### Crystals that contain oxygen and their band gap, density and volume per atom

I ran 18 crystals that contain oxygen through VASP at the SOGGA level. The table gives their band gap, density and volume per atom.

\begin{tabular}{lrrrr}
\hline
crystal & structure & band gap (eV) & density (g/cm³) & volume per atom (Å³) \\
\hline
WSiO4 & I4\_1md & 0.262 & 8.140 & 9.38 \\
Zr2SiGeO8 & I-4m2 & 4.704 & 5.041 & 11.29 \\
SrTiO3 & R-3 & 3.706 & 4.697 & 12.97 \\
LaYV2O8 & I-4 & 2.776 & 5.140 & 12.32 \\
ScTaO4 & P2/c & 4.094 & 6.951 & 11.54 \\
CdCoO2 & P4/nmm & 0.000 & 7.542 & 11.19 \\
MgTiO3 & R-3 & 3.606 & 3.929 & 10.16 \\
RbTaO3 & cubic perovskite & 1.997 & 8.031 & 13.00 \\
WO3 & ReO3 type & 0.547 & 6.995 & 13.76 \\
Sr2ScBiO6 & R-3 & 2.211 & 6.365 & 13.70 \\
CuWO4 & P-1 & 0.000 & 7.885 & 10.93 \\
BaSrScBiO6 & R3 & 2.061 & 6.768 & 14.10 \\
ZrHfSiGeO8 & I-4m2 & 4.887 & 6.176 & 11.17 \\
LiTaO3 & cubic perovskite & 2.287 & 6.467 & 12.11 \\
LaYO3 & P-6m2 & 1.719 & 4.558 & 20.10 \\
WO2 & rutile & 0.000 & 10.921 & 10.94 \\
Pt3O4 & Pm-3n & 0.000 & 12.515 & 12.31 \\
BaTiO3 & R-3 & 3.541 & 5.561 & 13.93 \\
\hline
\end{tabular}

Band gap and density tend to go opposite ways. Where the band gap is larger, the density is usually lower. It doesn't hold for every pair. ScTaO4 has a band gap of 4.094 eV and LaYO3 one of 1.719 eV. Still, the density of ScTaO4 (6.951 g/cm³) is higher than that of LaYO3 (4.558 g/cm³).